In this example we computed the density, band gap and mean nearest-neighbour distance of 8 crystals of space group P4/mmm. Every calculation used HSE06 and was run in VASP.

| crystal | density (g/cm³) | band gap (eV) | mean nearest-neighbour distance (Å) |
|---|---|---|---|
| TiNbN2 | 7.046 | 0.000 | 2.147 |
| SrCa2SbN | 4.094 | 0.944 | 2.674 |
| SrCa2AsN | 3.688 | 1.047 | 2.615 |
| SrCa2PN | 3.134 | 1.163 | 2.592 |
| MgScNO | 3.905 | 1.999 | 2.180 |
| SrCrO2 | 5.208 | 2.026 | 2.156 |
| Ba2ZrTiO6 | 6.172 | 3.333 | 2.171 |
| CaCdF4 | 4.669 | 6.263 | 2.362 |

Of all the crystals, TiNbN2 had the highest density (7.046 g/cm³), while SrCa2PN had the lowest (3.134 g/cm³). As a rule, a higher density went along with a smaller mean nearest-neighbour distance in this table. The rule was a tendency, and it had exceptions. The trend breaks for SrCa2SbN and SrCa2PN. Although the density of SrCa2SbN is higher (4.094 g/cm³, compared with 3.134 g/cm³ for SrCa2PN), the mean nearest-neighbour distance of SrCa2SbN is larger (2.674 Å, compared with 2.592 Å). A calculation of this kind could not tell us whether all of these crystals can be made. Several of them exist only on paper.